**Maximum atomic spin moment and maximum gap near the Fermi level for a set of point defects in crystals that contain fluorine**

The table lists the maximum atomic spin moment and maximum gap near the Fermi level of 10 point defects in crystals that contain fluorine, calculated with r2SCAN in the unnamed code. Structural relaxation was done beforehand with PBEsol, a different method from that of the calculations themselves.

| crystal | crystal structure | defect | max. spin moment of an atom (μB) | max. gap near the Fermi level (eV) |
|---|---|---|---|---|
| RbBF4 | Cmcm | Rb vacancy, cell of 35 atoms | 0.1 | 8.6 |
| CsKAs2F12 | P-1 | 25% Si | 0.2 | 6.0 |
| MgF2 | P4_2/mnm | F interstitial, cell of 25 atoms | 0.5 | 6.0 |
| K2TiF6 | P-3m1 | K vacancy, cell of 26 atoms | 0.1 | 5.4 |
| RbKAl2F8 | Cmmm | Ge-doped, cell of 24 atoms | 0.2 | 4.2 |
| CsAs4F13 | I-4 | O-doped, cell of 36 atoms | 0.2 | 3.5 |
| BaInBO3F2 | P-62c | B vacancy, cell of 47 atoms | 0.7 | 2.5 |
| CuSnF6 | P-1 | Al-doped, cell of 32 atoms | 1.0 | 2.2 |
| Fe2TeSO8F2 | C2 | O vacancy (site 3 of 4), cell of 27 atoms | 3.9 | 1.2 |
| CoF2 | P4_2/mnm | Li interstitial, −1.6% biaxial strain in the (001) plane, cell of 25 atoms | 2.5 | 1.2 |

The maximum gap near the Fermi level and the maximum atomic spin moment broadly move in opposite directions: where the maximum gap near the Fermi level is larger, the maximum atomic spin moment is mostly smaller. One counterexample is the F interstitial in MgF2, whose maximum gap near the Fermi level of 6.0 eV is larger than that of Ge-doped RbKAl2F8 (4.2 eV), although its maximum atomic spin moment, 0.5 μB, is larger than the 0.2 μB of Ge-doped RbKAl2F8.